For each of 6 crystals of three elements, the Poisson's ratio, elastic constant C12, elastic constant C44 and volume per atom were calculated using revPBE as implemented in GPAW, and the results are collected in the following table.

```
crystal,Poisson's ratio,C12 (GPa),C44 (GPa),volume per atom (Å³)
VAlFe2 (Heusler),0.2352,120.42,135.4,11.872
YPtBi (half-Heusler),0.2950,57.17,39.9,25.935
GaAlAs2 (P3m1),0.2430,39.55,31.5,24.220
YNiBi (half-Heusler),0.2429,36.21,40.2,23.164
LiZnP (half-Heusler),0.1844,30.58,50.8,16.321
Al2SbAs (P-4m2),0.2467,20.18,41.8,27.168
```

- There is a broad tendency for the Poisson's ratio to increase with the volume per atom: entries with a larger volume per atom mostly show a higher Poisson's ratio.
- A comparison of LiZnP and VAlFe2 runs against this tendency. LiZnP has the larger volume per atom of the two (16.321 Å³ against 11.872 Å³), while its Poisson's ratio (0.1844) is lower than that of VAlFe2 (0.2352).
- The volume per atom ranges from 11.872 Å³ for VAlFe2 to 27.168 Å³ for Al2SbAs.